Record of formation energy and mean nearest-neighbour distance for crystals of two elements

This entry records the formation energy and mean nearest-neighbour distance of 6 crystals of two elements. The values came from r2SCAN calculations run in VASP.

```
crystal  structure  formation energy (eV/atom)  mean nearest-neighbour distance (Å)
SnBi     NiAs type                      0.1270                                 3.17
Sr4Ca         R-3m                      0.0167                                 4.17
BAs       wurtzite                     -0.0965                                 2.07
In6O          R-3m                     -0.2484                                 2.38
In2O3         Ia-3                     -1.8769                                 2.14
SiO2        P6_422                     -3.0489                                 1.61
```

At the top of the range for formation energy stood SnBi with 0.1270 eV/atom, and at the bottom stood SiO2 with -3.0489 eV/atom. The table showed a tendency for the mean nearest-neighbour distance to be larger in crystals whose formation energy was higher.

Against this tendency, the mean nearest-neighbour distance of SnBi (3.17 Å) was smaller than that of Sr4Ca (4.17 Å), even though SnBi had the higher formation energy (0.1270 eV/atom against 0.0167 eV/atom). The 3 crystals that contain oxygen had a mean formation energy of -1.7247 eV/atom. The others had a mean of 0.0157 eV/atom.